Reading a table of elastic constant C11, density and volume per atom for crystals that contain scandium

We calculated the elastic constant C11, density and volume per atom of 8 crystals that contain scandium with PBE, running the calculations in ABINIT 10.8.3. The table gathers the results.

| crystal | C11 (GPa) | density (g/cm³) | volume per atom (Å³) |
|---|---|---|---|
| ScInN2 (R-3m) | 354.6 | 6.4 | 12.27 |
| ScAl2InN4 (P3m1) | 256.1 | 4.3 | 12.93 |
| YScInN3 (P3m1) | 326.2 | 6.1 | 13.10 |
| ScN (zinc blende) | 171.1 | 3.3 | 14.64 |
| ScNiSb (half-Heusler) | 195.5 | 6.5 | 19.10 |
| ScPdSb (half-Heusler) | 143.5 | 7.0 | 21.64 |
| ScPtSb (half-Heusler) | 171.2 | 9.2 | 21.73 |
| ScSnSe2I (I-4m2) | 48.0 | 4.4 | 34.17 |

Scanning the elastic constant C11 column, you will find the largest value for ScInN2, at 354.6 GPa, and the smallest for ScSnSe2I, at 48.0 GPa. Sort the rows by elastic constant C11 and the volume per atom mostly drops as you go, so a higher elastic constant C11 usually means a smaller volume per atom. YScInN3 and ScAl2InN4 run against this tendency. YScInN3 has the higher elastic constant C11 of the two (326.2 GPa and 256.1 GPa), while its volume per atom is larger (13.10 Å³ and 12.93 Å³). In ScNiSb 195.5 GPa, ScPdSb 143.5 GPa, ScPtSb 171.2 GPa, a single element moves down its group at each step, yet the elastic constant C11 goes up at some steps and down at others. Splitting the table helps here. Crystals that contain indium, 3 in all, average 312.3 GPa in elastic constant C11, and the rest average 145.9 GPa.